# Table of bulk modulus, density, band gap and formation energy for crystals that contain bismuth

7 crystals that contain bismuth listed. Their bulk modulus, density, band gap and formation energy were calculated with HSE06, run in the unnamed code.

| crystal | structure | bulk modulus (GPa) | density (g/cm³) | band gap (eV) | formation energy (eV/atom) |
|---|---|---|---|---|---|
| Tl4Bi3Sb | I4/mmm | 33.6 | 10.5 | 0.000 | 0.04 |
| BiSb7 | R3m | 36.0 | 6.9 | 0.000 | 0.00 |
| In4Bi3Sb | I4mm | 33.3 | 8.3 | 0.000 | -0.02 |
| AuBi | NiAs type | 83.8 | 13.2 | 0.000 | -0.02 |
| CuBiO2 | R-3m | 109.5 | 7.4 | 1.700 | -0.79 |
| Ba2SrCaLi4Bi4 | C2/m | 30.8 | 5.8 | 0.786 | -0.97 |
| Ca2ScBiO6 | R-3 | 134.2 | 5.5 | 4.070 | -2.47 |

The density of AuBi is the highest here, 13.2 g/cm³. That of Ca2ScBiO6 is the lowest, 5.5 g/cm³. Trend: larger band gap, lower density. It holds for most rows, not all. CuBiO2 is an exception with respect to BiSb7. Its band gap is larger (1.700 eV against 0.000 eV), but its density is higher (7.4 g/cm³ against 6.9 g/cm³).